## Calculated volume per atom and density for crystals that contain germanium

The table below lists the volume per atom and density of 16 crystals that contain germanium, calculated with PET-MAD-S 1.6+D3(BJ) in UPET 0.3.1. No calculation is needed for the mean atomic mass, which is fixed by the formula of each crystal.

```
crystal        structure  volume per atom (Å³)  density (g/cm³)  mean atomic mass (u)
Ti3GeO8             C2/m                  10.1            4.738                    29
ZrSiGe2O8           Cmmm                   9.7            5.609                    33
Zr2SiGeO8           Pmmm                  10.8            5.261                    34
BeGeS3               R3m                  19.1            3.084                    36
In2SiGeO7             Cm                  12.3            5.408                    40
ZnGeN2              P3m1                  11.4            6.048                    42
GeC               P6_3mc                  11.8            5.953                    42
Ge2SnN4           P2_1/m                  13.6            5.568                    46
MgAg2GeS4           Ama2                  22.0            4.157                    55
HfGeN2O               Cc                  16.8            5.846                    59
GeSn3Se3S5            Pm                  23.2            4.931                    69
Zn2GeSe4           I-42m                  24.0            5.134                    74
CdCu2GeSe4         I-42m                  22.7            5.739                    79
Si2Ge3Sn7           P3m1                  29.2            5.242                    92
Mg2Ag4Ge2Te7S         P1                  29.9            5.377                    97
Ru4Ge3Pb              R3                  15.3           11.238                   104
```

The smallest volume per atom is obtained for ZrSiGe2O8 (9.7 Å³) and the largest volume per atom for Mg2Ag4Ge2Te7S (29.9 Å³). A higher mean atomic mass mostly goes together with a larger volume per atom in this table.

Exceptions exist, such as Ru4Ge3Pb compared with GeSn3Se3S5. The mean atomic mass of Ru4Ge3Pb (104 u) is higher than that of GeSn3Se3S5 (69 u), but its volume per atom (15.3 Å³) is smaller than 23.2 Å³. A mean volume per atom of 11.9 Å³ is obtained for the 5 crystals that contain oxygen, compared with 20.2 Å³ for the others.